How cadmium-doped crystals compare: distance to the site's neighbours and change in volume per atom

Below are calculated distance to the site's neighbours and change in volume per atom for 10 cadmium-doped crystals. The calculations used MACE-MPA-0 and ran in MACE.

\begin{tabular}{lrrrr}
\hline
crystal & crystal structure & defect & mean distance to neighbours (Å) & change in volume (\%) \\
\hline
ScVO4 & I4\_1/a & Cd-doped, cell of 24 atoms & 2.29 & 11.136 \\
InAs & R-3m & Cd-doped, +0.8\% biaxial strain in the (111) plane, cell of 32 atoms & 2.86 & -0.068 \\
Sc3InN & Pm-3m & Cd-doped, cell of 35 atoms & 3.16 & -0.093 \\
Y2InN3 & I4/mmm & Cd-doped, cell of 30 atoms & 2.55 & 0.611 \\
LiHf2BiO6 & R3 & Cd-doped, cell of 40 atoms & 2.44 & 0.878 \\
YAl4N5 & C2/m & Cd-doped, cell of 60 atoms & 2.34 & 1.400 \\
FeCo & CsCl type & Cd-doped, cell of 32 atoms & 2.60 & 2.208 \\
MgTe & wurtzite & Cd-doped, cell of 36 atoms & 2.88 & 0.515 \\
YGaO3 & P6\_3cm & Cd-doped, cell of 30 atoms & 2.30 & 3.700 \\
In2S3 & R-3c & Cd-doped, cell of 30 atoms & 2.71 & 0.071 \\
\hline
\end{tabular}

In most cases, the crystal with the larger distance to the site's neighbours has the smaller change in volume per atom. Not every crystal fits. Cd-doped FeCo has a larger distance to the site's neighbours than Cd-doped LiHf2BiO6, 2.60 Å against 2.44 Å. Yet its change in volume per atom is larger, 2.208 % against 0.878 %. Similar distance to the site's neighbours does not mean similar change in volume per atom. Cd-doped ScVO4 and Cd-doped YGaO3 show this, with a distance to the site's neighbours of 2.29 Å and 2.30 Å but a change in volume per atom of 11.136 % and 3.700 %.